# Density, minimum optical phonon frequency, maximum zone-centre phonon frequency without LO shift and volume per atom: results for crystals that contain cadmium

For 15 crystals that contain cadmium, density, minimum optical phonon frequency, maximum zone-centre phonon frequency without LO shift and volume per atom were calculated with PET-OMAD-S using UPET 0.3.1. The results are listed below.

\begin{tabular}{lrrrrr}
\hline
crystal & structure & density (g/cm³) & min. optical phonon at Γ (cm⁻¹) & max. phonon at Γ, no LO shift (cm⁻¹) & volume per atom (Å³) \\
\hline
Cd2TeSe & I-42d & 5.768 & 35.0 & 181 & 31.1 \\
Cd5TeSe4 & I-4m2 & 5.698 & 29.4 & 190 & 29.3 \\
Zn2Cd2TeSe3 & Cm & 5.633 & 28.0 & 195 & 26.5 \\
Cd2Pb3Te2S3 & R3m & 7.645 & 32.1 & 226 & 26.0 \\
ZnCdSe2 & P-4m2 & 5.547 & 54.4 & 201 & 25.1 \\
CdHg2S3 & Cm & 6.719 & 22.8 & 288 & 25.1 \\
CdSiSbP & R3m & 4.875 & 18.0 & 328 & 25.0 \\
ZnCdAsCl & P-6m2 & 4.918 & -34.7 & 241 & 24.3 \\
Zn2CdSe3 & I-4m2 & 5.495 & 48.3 & 215 & 24.2 \\
Cd2AgSn & F-43m & 8.847 & 63.3 & 105 & 21.2 \\
Mg2CdPCl3 & P4/mmm & 3.380 & 48.5 & 335 & 20.9 \\
Zn6CdHgS8 & P3m1 & 4.854 & 20.3 & 341 & 20.6 \\
Zn4CdS5 & I-4m2 & 4.384 & 51.7 & 328 & 20.2 \\
ScCdGe & P6\_3mc & 6.649 & 53.9 & 232 & 19.1 \\
Zn2Cd & P6/mmm & 8.002 & 42.4 & 181 & 16.8 \\
\hline
\end{tabular}

In most pairs of crystals, the one with the higher maximum zone-centre phonon frequency without LO shift has the lower density. Compare CdHg2S3 and ZnCdSe2: CdHg2S3 has the higher maximum zone-centre phonon frequency without LO shift (288 cm⁻¹, 201 cm⁻¹), yet its density of 6.719 g/cm³ is higher than that of ZnCdSe2, 5.547 g/cm³. Cd2Pb3Te2S3 and Cd5TeSe4 also break the tendency. Cd2Pb3Te2S3 has the higher maximum zone-centre phonon frequency without LO shift of the two, 226 cm⁻¹ against 190 cm⁻¹, but its density of 7.645 g/cm³ is higher than the 5.698 g/cm³ of Cd5TeSe4. The highest density in the table belongs to Cd2AgSn at 8.847 g/cm³, the lowest to Mg2CdPCl3 at 3.380 g/cm³. Where a phonon frequency in the table is negative, the mode is imaginary, and the structure is unstable in this form.